For this exercise we take 9 crystals of four elements and tabulate their band gap and volume per atom, values that were calculated with PBE using VASP.

<table>
<tr><th>crystal</th><th>structure</th><th>band gap (eV)</th><th>volume per atom (Å³)</th></tr>
<tr><td>Sr7CaIn2Bi2</td><td>Fmm2</td><td>0.000</td><td>40.54</td></tr>
<tr><td>Rb3K3Ag2O2</td><td>P4mm</td><td>0.147</td><td>33.97</td></tr>
<tr><td>Ge6SnTe6Se</td><td>Cm</td><td>0.457</td><td>28.24</td></tr>
<tr><td>Zn5Te2SeS2</td><td>Imm2</td><td>0.959</td><td>24.37</td></tr>
<tr><td>Al3B2As3P2</td><td>R3m</td><td>0.625</td><td>18.67</td></tr>
<tr><td>Ti4ZnSiC2</td><td>P-6m2</td><td>0.000</td><td>13.43</td></tr>
<tr><td>Al3Co3CuPt</td><td>P4mm</td><td>0.000</td><td>12.21</td></tr>
<tr><td>Sc6AlInN8</td><td>Pmmm</td><td>0.521</td><td>11.40</td></tr>
<tr><td>TaNb4C2N3</td><td>P-6m2</td><td>0.000</td><td>11.18</td></tr>
</table>

If we compare the band gap with the volume per atom, no clear pattern emerges from these crystals. We expect the band gaps from PBE to be somewhat smaller than measured ones, as is usually the case.